**Formation energies for a set of crystals of three elements**

Calculated with PBEsol in VASP, the formation energies of 12 crystals of three elements are summarized in the following table. Mean atomic masses were taken from the formulas and are not results of the calculations.

| crystal | formation energy (eV/atom) | mean atomic mass (u) |
|---|---|---|
| CrFe10W (Cm) | 0.0479 | 66 |
| Na6PN (P-6m2) | 0.0189 | 23 |
| CrMoAs4 (P2/m) | -0.0648 | 75 |
| Cu4SiP10 (R3m) | -0.1090 | 39 |
| Mg8GeSn3 (Pm-3m) | -0.2231 | 52 |
| MoSnS4 (P-4m2) | -0.2337 | 57 |
| W2Si3Ge (Cmmm) | -0.3243 | 87 |
| Ga2InN3 (Cmc2_1) | -0.4172 | 49 |
| KCrS2 (R-3m) | -0.9499 | 39 |
| Hf4Te3S5 (Cm) | -1.2798 | 105 |
| RbLiO (Pnma) | -1.4394 | 36 |
| LaTaO4 (P2_1) | -3.2458 | 64 |

Within this set, the formation energy shows no evident dependence on the mean atomic mass. The formation energy ranges from -3.2458 eV/atom for LaTaO4 to 0.0479 eV/atom for CrFe10W.